UPET 0.3.1 calculations at the PET-MAD-S 1.6 level gave the mean nearest-neighbour distance and density of 18 crystals of space group Cm shown in the table.

\begin{tabular}{lrr}
\hline
crystal & mean nearest-neighbour distance (Å) & density (g/cm³) \\
\hline
Al6SbAs4P & 2.446 & 3.614 \\
Al2Ga2SbAsP2 & 2.416 & 4.077 \\
Al8GaInAs10 & 2.462 & 4.077 \\
Al3GaIn2As6 & 2.485 & 4.658 \\
Ga6SbAs3P2 & 2.430 & 5.008 \\
NbVWO8 & 1.780 & 5.130 \\
Ga5BAs6 & 2.295 & 5.337 \\
GaIn4Sb3As2 & 2.681 & 5.578 \\
In2SbAs & 2.691 & 5.616 \\
YAl3In4N8 & 1.996 & 5.617 \\
GeSnSb4Te8 & 2.836 & 5.896 \\
ZnAu2SnSe3S & 2.423 & 7.038 \\
GePb3TeSe3 & 2.832 & 7.160 \\
ZrGePb2N4 & 2.007 & 7.991 \\
Ta3NbN5 & 2.103 & 11.586 \\
Ta2AsP & 2.544 & 11.766 \\
Ta2VW3C6 & 2.189 & 13.498 \\
W4MoN5 & 2.166 & 14.798 \\
\hline
\end{tabular}

The mean nearest-neighbour distance is largest for GeSnSb4Te8 (2.836 Å) and smallest for NbVWO8 (1.780 Å). A clear trend of the density with the mean nearest-neighbour distance is not found for these crystals.